We start with 7 crystals that contain sodium. Their product of resistivity and mean free path and formation energy were calculated with PBE in VASP 6.6.1, and the table shows the results.

<table>
<tr><th>crystal</th><th>structure</th><th>resistivity × mean free path (×10⁻¹⁶ Ω m²)</th><th>formation energy (eV/atom)</th></tr>
<tr><td>NaTl</td><td>Fd-3m</td><td>21.7</td><td>−0.12</td></tr>
<tr><td>NaGe</td><td>Fd-3m</td><td>17.0</td><td>0.04</td></tr>
<tr><td>Na2PdH2</td><td>I4/mmm</td><td>62.4</td><td>−0.26</td></tr>
<tr><td>K3Na</td><td>Fm-3m</td><td>25.2</td><td>0.02</td></tr>
<tr><td>NaAg</td><td>Fd-3m</td><td>14.4</td><td>−0.02</td></tr>
<tr><td>NaIn</td><td>Fd-3m</td><td>27.1</td><td>−0.15</td></tr>
<tr><td>KNa3</td><td>Fm-3m</td><td>20.0</td><td>0.02</td></tr>
</table>

The product of resistivity and mean free path ranges from 14.4 ×10⁻¹⁶ Ω m² for NaAg up to 62.4 ×10⁻¹⁶ Ω m² for Na2PdH2. If you sort the table by product of resistivity and mean free path, you will find that a larger product of resistivity and mean free path generally means a lower formation energy. One exception is worth pointing out: K3Na has a larger product of resistivity and mean free path than NaAg (25.2 ×10⁻¹⁶ Ω m² against 14.4 ×10⁻¹⁶ Ω m²), but its formation energy is higher, 0.02 eV/atom compared with −0.02 eV/atom.